Band gaps for a set of crystals of three elements: calculated values

The table below lists the band gaps of 15 crystals of three elements, calculated with PBE0@PBE in GPAW 26.7.0. The crystal structures used in these calculations had previously been relaxed with rVV10. The mean atomic mass requires no calculation of the crystal, as it is fixed by the chemical formula.

```
crystal          mean atomic mass (u)  band gap (eV)
Ge7SnO8 (Cm)                     47.2          2.591
SnPb5O6 (Pm)                    104.2          2.294
AlBN2 (Amm2)                     16.5          4.856
MgSnO2 (P4mm)                    43.8          3.159
GeSnF4 (P2_1)                    44.6          5.449
Al5BN6 (P-62m)                   19.1          3.997
WMoTe4 (Pmma)                   131.7          1.801
AlB5N6 (P-62m)                   13.8          5.913
Ge7SnTe8 (Cm)                   103.0          1.405
Ge3SnI8 (R-3m)                  112.6          3.086
Ge2SeS (Pmn2_1)                  64.1          2.261
SnPb3O4 (I4mm)                  100.5          2.258
Bi4Se3S3 (Pm)                   116.9          2.266
WMoO6 (Pm)                       47.0          3.731
CdSn3O4 (P4mm)                   66.6          1.820
```

No crystal in the table exceeds the band gap of AlB5N6, which is 5.913 eV, and none falls below that of Ge7SnTe8, which is 1.405 eV. As a rule, the crystals whose band gap is larger are those whose mean atomic mass is lower. The tendency is not without exceptions. Not every pair follows the trend, however. Ge3SnI8 has a larger band gap than Ge2SeS, with 3.086 eV compared with 2.261 eV, but its mean atomic mass of 112.6 u is higher than the 64.1 u of Ge2SeS. The tendency likewise fails for SnPb5O6 relative to CdSn3O4. With values of 2.294 eV and 1.820 eV, the band gap of SnPb5O6 is larger, whereas its mean atomic mass (104.2 u) is higher than that of CdSn3O4 (66.6 u). WMoTe4 and CdSn3O4 have nearly the same band gap (1.801 eV and 1.820 eV), yet their mean atomic masses differ clearly, at 131.7 u and 66.6 u.